Using PBEsol in the unnamed code, the minimum direct gap, formation energy, maximum zone-centre phonon frequency without LO shift and density were calculated for 7 crystals of space group Pmmn, and the results are tabulated below.

```
crystal  minimum direct gap (eV)  formation energy (eV/atom)  max. phonon at Γ, no LO shift (cm⁻¹)  density (g/cm³)
Nb2S5                      0.782                      -0.660                                   542            3.048
ScInN2                     1.933                      -0.912                                   568            6.577
ScGaN2                     1.467                      -1.083                                   632            5.751
ScAlN2                     0.825                      -1.628                                   683            4.239
V2O5                       2.084                      -2.324                                  1034            3.395
Nb2O5                      2.896                      -2.700                                   964            4.536
Ta2O5                      2.854                      -2.877                                   991            7.606
```

V2O5 has the highest maximum zone-centre phonon frequency without LO shift (1034 cm⁻¹), while Nb2S5 has the lowest maximum zone-centre phonon frequency without LO shift (542 cm⁻¹). Where the maximum zone-centre phonon frequency without LO shift is higher, the formation energy is mostly lower. Compare V2O5 with Nb2O5: the maximum zone-centre phonon frequency without LO shift is 1034 cm⁻¹ against 964 cm⁻¹, so higher for V2O5, while the formation energy of V2O5 is higher, -2.324 eV/atom against -2.700 eV/atom.